# Crystals that contain oxygen: calculated band gaps

The band gaps reported here for 10 crystals that contain oxygen are calculated values. I obtained them with r2SCAN, as implemented in VASP 6.6.1, and list them in the table. Before these calculations, I had relaxed all structures with PBE. The mean atomic mass is given for reference and comes from the chemical formula, not from any calculation.

```json
[
  {"crystal": "Sr3Hf2O7", "structure": "I4/mmm", "band gap (eV)": 4.2, "mean atomic mass (u)": 61},
  {"crystal": "ZnSnO2", "structure": "I4mm", "band gap (eV)": 1.5, "mean atomic mass (u)": 54},
  {"crystal": "HfAl2PbO6", "structure": "Imm2", "band gap (eV)": 3.4, "mean atomic mass (u)": 54},
  {"crystal": "Cr2FeAuO4", "structure": "C2/m", "band gap (eV)": 0.0, "mean atomic mass (u)": 53},
  {"crystal": "Ba2TiNbO6", "structure": "P4/mmm", "band gap (eV)": 0.0, "mean atomic mass (u)": 51},
  {"crystal": "ScIn3O6", "structure": "R3", "band gap (eV)": 2.5, "mean atomic mass (u)": 49},
  {"crystal": "ZrO2", "structure": "Pbca", "band gap (eV)": 4.3, "mean atomic mass (u)": 41},
  {"crystal": "Ca2WMoO8", "structure": "I-4", "band gap (eV)": 4.0, "mean atomic mass (u)": 41},
  {"crystal": "Na2NiO2", "structure": "Cmc2_1", "band gap (eV)": 1.3, "mean atomic mass (u)": 27},
  {"crystal": "Li8TaO6", "structure": "R-3", "band gap (eV)": 0.0, "mean atomic mass (u)": 22}
]
```

Across this set, the mean atomic mass does not follow the band gap in any clear way.

I note that such calculations cannot tell whether each of these crystals can actually be made, and some exist only as hypothetical structures.